Table of mean nearest-neighbour distance and density for crystals of space group P4/nmm

Using r2SCAN as implemented in VASP, the mean nearest-neighbour distance and density were computed for 12 crystals of space group P4/nmm. The table summarizes these values. The mean atomic mass is not a result of the calculations. It follows directly from the chemical formula.

```
crystal  mean atomic mass (u)  mean nearest-neighbour distance (Å)  density (g/cm³)
CsMnBi                  132.3                                 3.21             6.01
NaCdSi                   54.5                                 2.87             3.96
NaAlSi                   26.0                                 2.74             2.10
CaCuAs                   59.5                                 2.71             5.08
MnPbSbF                 100.7                                 2.66             7.60
La2BiN                  125.2                                 2.63             7.47
HfVSi                    85.8                                 2.59             9.01
WMoSi4                   65.4                                 2.59             8.09
LiSnP                    52.2                                 2.47             3.91
PtSO                     81.0                                 2.27            10.58
VWN                      82.9                                 2.11            12.46
TaCrN                    82.3                                 2.11            12.37
```

The density and the mean nearest-neighbour distance tend to move in opposite directions: most crystals with a higher density have a smaller mean nearest-neighbour distance. A case that does not fit is that of MnPbSbF and LiSnP. The density is 7.60 g/cm³ for MnPbSbF and 3.91 g/cm³ for LiSnP, and the mean nearest-neighbour distance is 2.66 Å and 2.47 Å, so the crystal with the higher density here has the larger mean nearest-neighbour distance.